Computed density, minimum optical phonon frequency and maximum zone-centre phonon frequency without LO shift for crystals of space group Fd-3m

The table lists the density, minimum optical phonon frequency and maximum zone-centre phonon frequency without LO shift of 6 crystals of space group Fd-3m, as calculated with PET-OMAD-S in UPET. The mean atomic mass is derived from the chemical formula rather than from the calculations.

| crystal | mean atomic mass (u) | density (g/cm³) | min. optical phonon at Γ (cm⁻¹) | max. phonon at Γ, no LO shift (cm⁻¹) |
|---|---|---|---|---|
| HfTe2 | 145 | 8.2 | 51.86 | 173 |
| TiTe2 | 101 | 6.5 | 72.79 | 259 |
| Nb | 93 | 8.5 | 110.40 | 308 |
| LiIn | 61 | 5.2 | 131.46 | 279 |
| LiGa | 38 | 4.4 | 171.07 | 355 |
| LiAl | 17 | 1.8 | 270.38 | 359 |

The highest maximum zone-centre phonon frequency without LO shift in the table is found for LiAl (359 cm⁻¹), the lowest for HfTe2 (173 cm⁻¹). In general, the mean atomic mass is lower where the maximum zone-centre phonon frequency without LO shift is higher.

Not all crystals follow this pattern. For Nb, the maximum zone-centre phonon frequency without LO shift is 308 cm⁻¹ and thus higher than the 279 cm⁻¹ of LiIn, while the mean atomic mass of Nb (93 u) is higher than that of LiIn (61 u). The maximum zone-centre phonon frequency without LO shift decreases steadily down the group in the series LiAl 359 cm⁻¹, LiGa 355 cm⁻¹, LiIn 279 cm⁻¹, in which only one element is varied. Among the listed crystals, 3 contain lithium. Their mean maximum zone-centre phonon frequency without LO shift is 331 cm⁻¹, compared with 247 cm⁻¹ for the rest.